Table of minimum direct gap and energy above the bulk, sheets that contain bromine

Here are minimum direct gap and energy above the bulk of 16 sheets that contain bromine. Every number comes from an r2SCAN+D3(BJ) calculation in GPAW.

| crystal | form | minimum direct gap (eV) | energy above the bulk (J/m²) |
|---|---|---|---|
| WAsBr | single layer | 1.006 | 0.62 |
| MoTe4Br | 2 layers | 1.164 | 0.34 |
| AuBr | 2 layers | 2.015 | 0.28 |
| NbSeSBr2 | 2 layers | 1.365 | 0.27 |
| ZrHf2TiBr4N4 | 2 layers | 1.492 | 0.26 |
| Ag2IBr | 3 layers | 1.335 | 0.26 |
| NbS2Br2 | single layer | 1.929 | 0.25 |
| ZrBrN | 2 layers | 2.256 | 0.24 |
| CdBr2 | 5 layers | 3.562 | 0.20 |
| ZnCdBr2Cl2 | single layer | 4.309 | 0.19 |
| CdGeBr6 | single layer | 1.872 | 0.19 |
| Mg4I5Br3 | 2 layers | 4.395 | 0.18 |
| InBr3 | 2 layers | 3.423 | 0.18 |
| BiBr3 | single layer | 3.485 | 0.16 |
| ZrPbBr6 | 2 layers | 2.988 | 0.16 |
| SbBr3 | 4 layers | 2.951 | 0.16 |

In most cases, the crystal with the higher energy above the bulk has the smaller minimum direct gap. ZnCdBr2Cl2 goes against this: its energy above the bulk is higher than that of SbBr3 (0.19 J/m² against 0.16 J/m²), yet its minimum direct gap is larger (4.309 eV against 2.951 eV). CdBr2 and ZrPbBr6 are another exception: CdBr2 has the higher energy above the bulk (0.20 J/m² against 0.16 J/m²), yet its minimum direct gap is larger (3.562 eV against 2.988 eV). Minimum direct gap ranges from 1.006 eV for WAsBr to 4.395 eV for Mg4I5Br3.